Crystals that contain lead: minimum direct gaps

The following table gives the minimum direct gaps of 8 crystals that contain lead. The values are results of LAK calculations carried out in VASP 6.6.1. No relaxation was performed at this stage. The structures had already been relaxed with r2SCAN+rVV10. The column of mean atomic mass derives from the formula alone, not from the calculations.

| crystal | mean atomic mass (u) | minimum direct gap (eV) |
|---|---|---|
| GePb5O8 (P-1) | 88.3 | 2.82 |
| CdPbS2 (Cm) | 95.9 | 1.82 |
| PbSb2Te4 (R-3m) | 137.3 | 0.54 |
| ScPbPBr2 (P-6m2) | 88.6 | 1.38 |
| SiPb5O8 (P-1) | 85.1 | 2.72 |
| PbHCl2 (P2_1/c) | 69.8 | 1.64 |
| SnPb5O8 (P-1) | 91.6 | 3.06 |
| PbBr2 (Cmce) | 122.3 | 3.13 |

Whether the minimum direct gap is high or low tells little about the mean atomic mass of these crystals. A mean minimum direct gap of 2.87 eV is found for the 3 crystals that contain oxygen, and of 1.70 eV for the rest.